Using LAMMPS at the MEAM level, the density and volume per atom were worked out for 13 crystals that contain carbon, as the table shows. Unlike the other columns, the mean atomic mass required no calculation beyond the formula.

| crystal | density (g/cm³) | volume per atom (Å³) | mean atomic mass (u) |
|---|---|---|---|
| SiC (wurtzite) | 3.22 | 10.35 | 20 |
| Si7C5 (P3m1) | 3.02 | 11.74 | 21 |
| Si5C3 (P-43m) | 2.86 | 12.81 | 22 |
| Si2C (P3m1) | 2.97 | 12.70 | 23 |
| Si3C (R3m) | 2.62 | 15.28 | 24 |
| Si3C (Pmn2_1) | 2.64 | 15.13 | 24 |
| Si5C (I-4m2) | 2.52 | 16.77 | 25 |
| Si5C (P3m1) | 2.50 | 16.87 | 25 |
| Si7C (P-43m) | 2.46 | 17.59 | 26 |
| Si7C (R3) | 2.78 | 15.60 | 26 |
| Si7C (P3m1) | 2.48 | 17.47 | 26 |
| TiC (rock salt) | 4.61 | 10.79 | 30 |
| NbC (P6_3/mmc) | 7.29 | 11.95 | 52 |

No crystal in the table exceeded the volume per atom of Si7C (P-43m), which came to 17.59 Å³, and none fell below the 10.35 Å³ of SiC. Crystals with a higher density mostly had a smaller volume per atom.

The tendency did not hold for NbC and SiC. Although NbC had the higher density, 7.29 g/cm³ against 3.22 g/cm³, its volume per atom was larger (11.95 Å³ against 10.35 Å³). The higher density of NbC came entirely from the weight of its atoms. They averaged 52 u, while those of SiC averaged 20 u. That difference outweighed the larger volume per atom of NbC, because density is mean atomic mass divided by volume per atom.